The calculations used PBE+D3(BJ) as implemented in VASP. They were carried out for 9 crystals that contain bromine. The table gives the resulting band gap and volume per atom. Limitation: the calculations say nothing about whether the crystals can be made. Some exist only on paper.

| crystal | structure | band gap (eV) | volume per atom (Å³) |
|---|---|---|---|
| InSeBr | Pnma | 1.1 | 31.08 |
| SrZrBr2O2 | P4mm | 2.1 | 20.22 |
| RbK3Se2Br6Cl6 | R3m | 1.9 | 29.45 |
| NbBrN | P3m1 | 0.0 | 17.13 |
| Bi2BrClO2 | P2_1/m | 2.3 | 19.83 |
| InCuBr4 | P3m1 | 0.0 | 25.89 |
| Mg2BrCl3 | Pm | 4.9 | 23.23 |
| SiPbBr6 | C2 | 2.0 | 32.71 |
| SbBrO | P4/nmm | 1.5 | 19.83 |

A crystal's band gap gives no clear hint of its volume per atom in this set. Sorted by volume per atom, the table starts with NbBrN at 17.13 Å³. It ends with SiPbBr6 at 32.71 Å³.